# Results for films with (100) faces: surface energy and mean nearest-neighbour distance

Calculations with PET-OMAD-S in UPET provide the surface energy and mean nearest-neighbour distance of 8 films with (100) faces, which are set out in the table below.

| crystal | crystal structure | film | surface energy (J/m²) | mean nearest-neighbour distance (Å) |
|---|---|---|---|---|
| Li2CdAg(100) | F-43m | 9.2 Å | 0.738 | 2.7396 |
| YSc2InN4(100) | I4/mmm | 4.6 Å | 0.955 | 2.1761 |
| Rb2S3(100) | Cmc2_1 | 11.0 Å | 0.216 | 2.5508 |
| CuAu3Sn4(100) | C2/m | 16.5 Å | 0.956 | 2.6654 |
| Pt2SiGe(100) | Pmn2_1 | 5.4 Å | 1.508 | 2.4106 |
| Cd4HgS5(100) | I-4m2 | 6.3 Å | 0.412 | 2.4713 |
| AlGaInAs3(100) | Imm2 | 8.2 Å | 0.626 | 2.4791 |
| TiW3(100) | C2/m | 4.5 Å | 3.077 | 2.5871 |

No clear relation between the surface energy and the mean nearest-neighbour distance emerges from these results.